# A comparison of elastic constant C33 and minimum optical phonon frequency in crystals that contain scandium

In the following table, 9 crystals that contain scandium are compared by their elastic constant C33 and minimum optical phonon frequency. These values come from calculations with rigid-ion Morse in LAMMPS. It should be said that the mean atomic mass is taken from the formula and not from the calculations.

```
crystal     structure  C33 (GPa)  min. optical phonon at Γ (cm⁻¹)  mean atomic mass (u)
ScFeO3            R32     322.77                            220.5                  29.8
Mg2ScAl3O8       R-3m     373.80                            191.0                  21.6
ScAlO3            R-3     400.02                            239.1                  24.0
Mg2Sc3AlO8       R-3m     291.50                            181.0                  24.2
Sc2O3            R-3c     306.02                            257.9                  27.6
Sc2ZnGeO6       P-6m2     201.96                             82.6                  32.4
Sc2ZnO4           R3m     226.09                            117.6                  31.3
ScAl3O6            R3     413.81                            238.7                  22.2
MgSc2O4           R3m     226.10                            125.3                  25.5
```

There is a general tendency for the minimum optical phonon frequency and the elastic constant C33 to rise together, so a higher minimum optical phonon frequency usually comes with a higher elastic constant C33. Sc2O3 departs from this tendency: its minimum optical phonon frequency is higher than that of Mg2ScAl3O8 (257.9 cm⁻¹ against 191.0 cm⁻¹), yet its elastic constant C33 is lower (306.02 GPa against 373.80 GPa).